For 14 crystals of four elements, longitudinal speed of sound and formation energy were calculated with PBE in CP2K. The table sums up what came out.

| crystal | longitudinal speed of sound (km/s) | formation energy (eV/atom) |
|---|---|---|
| BaCa2Ti3O9 (Cmmm) | 7.790 | -3.0884 |
| YTaSi2O8 (I-4m2) | 7.636 | -2.9393 |
| BaSrZr2O6 (Fm-3m) | 6.960 | -3.2746 |
| HfZn2GeO6 (R3) | 6.478 | -2.0499 |
| SrZrSeO2 (P4/mmm) | 6.017 | -2.5426 |
| Al2InAs2N (I-4m2) | 5.173 | -0.3141 |
| CsAlSO (Imma) | 5.058 | -1.8697 |
| Ga4SbAs2P (I-42m) | 4.741 | -0.3175 |
| AlGaSbAs (Pmm2) | 4.675 | -0.2769 |
| Cd2SiGeAs4 (I-4) | 4.301 | -0.1186 |
| Al2GaInSb4 (I-42m) | 4.134 | -0.1662 |
| Sr6SnPbO2 (Fm-3m) | 4.117 | -1.4570 |
| BaCa2AsP (P4mm) | 3.745 | -1.0668 |
| SrLi3ScTe4 (P-43m) | 3.311 | -1.0190 |

For longitudinal speed of sound, the range runs from 3.311 km/s for SrLi3ScTe4 up to 7.790 km/s for BaCa2Ti3O9. In most cases a higher longitudinal speed of sound goes along with a lower formation energy. The trend breaks for Al2InAs2N and Sr6SnPbO2. With 5.173 km/s against 4.117 km/s, the longitudinal speed of sound of Al2InAs2N is higher, while its formation energy of -0.3141 eV/atom is higher than the -1.4570 eV/atom of Sr6SnPbO2. Another exception is AlGaSbAs compared with BaCa2AsP. AlGaSbAs has the higher longitudinal speed of sound (4.675 km/s against 3.745 km/s), yet its formation energy of -0.2769 eV/atom is higher than the -1.0668 eV/atom of BaCa2AsP. For longitudinal speed of sound, the mean is 6.294 km/s across the 7 crystals that contain oxygen and 4.297 km/s across the others.